A computational survey of band gaps in crystals that contain calcium

The following table summarizes calculated band gaps for 7 crystals that contain calcium. The calculations employed PBE+SOC as implemented in Elk. The crystal structures were relaxed beforehand with PBEsol. The mean atomic mass is not a computed quantity but follows directly from the chemical formula.

```
crystal,structure,mean atomic mass (u),band gap (eV)
CaF2,fluorite,26.0,7.413
CaCl2,fluorite,37.0,4.844
CaBr2,fluorite,66.6,3.803
CaTiO3,cubic perovskite,27.2,1.911
CaSe,rock salt,59.5,1.846
Ca3SbAs,Pm-3m,63.4,0.324
CaPd,CsCl type,73.2,0.000
```

The data indicate an inverse tendency: where the band gap is larger, the mean atomic mass is mostly lower. A counterexample is given by CaBr2 and CaSe. With a band gap of 3.803 eV, CaBr2 exceeds CaSe (1.846 eV) in this respect, but its mean atomic mass, 66.6 u, is higher than the 59.5 u found for CaSe. Among the crystals considered, CaF2 has the largest band gap (7.413 eV), while CaPd has the smallest (0.000 eV). For CaF2 7.413 eV, CaCl2 4.844 eV, CaBr2 3.803 eV, the band gap decreases consistently as the varied element moves down its group.